Using VASP with PBEsol, the formation energy, minimum direct gap, effective electron mass and volume per atom were calculated for 15 crystals of space group R3, and the table below presents them side by side.

```
crystal        formation energy (eV/atom)  minimum direct gap (eV)  electron mass (mₑ)  volume per atom (Å³)
Nb2GeO6                           -2.3952                      2.0               2.782                 13.39
Ga7As3P4                          -0.3626                      1.2               0.075                 21.13
Fe2SnPbO6                         -1.3353                      0.4               1.030                 11.81
ZnSn2PbO6                         -1.4943                      1.8               0.491                 12.62
ScGaBi2O6                         -2.0373                      3.1               0.626                 12.76
Sc3InO6                           -3.1223                      4.0               0.575                 11.89
LiTi2InO6                         -2.6596                      3.4               2.586                 10.75
TiZn2PbO6                         -1.7764                      1.6               0.371                 11.23
NaNb2HO6                          -2.2499                      2.9               1.080                 11.83
Li4TaNb2BiO12                     -2.3511                      2.1               2.299                 10.76
AlGa2N3                           -0.9196                      2.6               0.219                 11.06
KLiTaNbS6                         -0.9601                      0.7               0.494                 20.73
K6NbPSe8                          -0.9524                      1.8               0.477                 30.72
Ga5InP6                           -0.3530                      1.2               0.157                 20.89
YAlO3                             -3.2248                      4.0               0.580                 11.43
```

As a tendency, the crystals whose formation energy is higher show a smaller minimum direct gap, even if a few do not fit. AlGa2N3 and TiZn2PbO6 run against this tendency. AlGa2N3 has the higher formation energy (-0.9196 eV/atom against -1.7764 eV/atom), while its minimum direct gap of 2.6 eV is larger than the 1.6 eV of TiZn2PbO6. If we separate out the 3 crystals that contain lead, their mean minimum direct gap is 1.3 eV, while the others average 2.4 eV.